This table holds ionisation energy and minimum direct gap for 17 films that contain gallium, all calculated in SIESTA at the LDA level. Before this step, each structure was relaxed with PBEsol.

\begin{tabular}{lrrrr}
\hline
crystal & crystal structure & film & ionisation energy (eV) & minimum direct gap (eV) \\
\hline
AlGa4InAs6(010) & Cm & 6.1 Å & 5.3 & 0.5 \\
AlGa4As3P2(100) & I-4m2 & 5.9 Å & 5.3 & 0.6 \\
AlGaInN3(010) & Cm & 4.9 Å & 5.3 & 0.8 \\
Ga4InAs5(100) & I-4 & 18.2 Å & 5.1 & 0.9 \\
AlGaIn2Sb4(11-20) & P3m1 & 11.2 Å & 4.8 & 0.9 \\
Al2GaIn2As5(010) & Cm & 8.3 Å & 5.2 & 1.3 \\
Ga3AlN4(010) & Cm & 4.7 Å & 5.8 & 1.5 \\
AlGaInAs3(100) & Imm2 & 4.1 Å & 5.3 & 1.5 \\
AlGa4P5(11-20) & R3m & 7.7 Å & 5.5 & 1.5 \\
Ga2Se3(010) & Cc & 5.8 Å & 5.6 & 1.6 \\
Ga2SeS(100) & Pmn2\_1 & 3.7 Å & 5.9 & 1.6 \\
Ga4InP5(11-20) & R3m & 7.8 Å & 5.4 & 1.6 \\
Ga2AsP(11-20) & R3m & 7.8 Å & 5.2 & 1.6 \\
GaN(10-10) & wurtzite & 11.0 Å & 5.9 & 1.8 \\
GaInO3(0001) & R-3 & 14.1 Å & 6.6 & 1.8 \\
Ga2O3(100) & C2/m & 17.9 Å & 7.4 & 2.1 \\
ScGaO3(11-20) & R3c & 7.7 Å & 6.9 & 2.8 \\
\hline
\end{tabular}

Minimum direct gap and ionisation energy tend to rise together: where minimum direct gap is larger, ionisation energy is usually higher. An exception: Ga4InAs5(100) has a larger minimum direct gap than AlGa4InAs6(010) (0.9 eV, 0.5 eV), while its ionisation energy of 5.1 eV is lower than the 5.3 eV of AlGa4InAs6(010). For the 3 crystals that contain oxygen, the mean ionisation energy comes to 7.0 eV. The other crystals give 5.4 eV.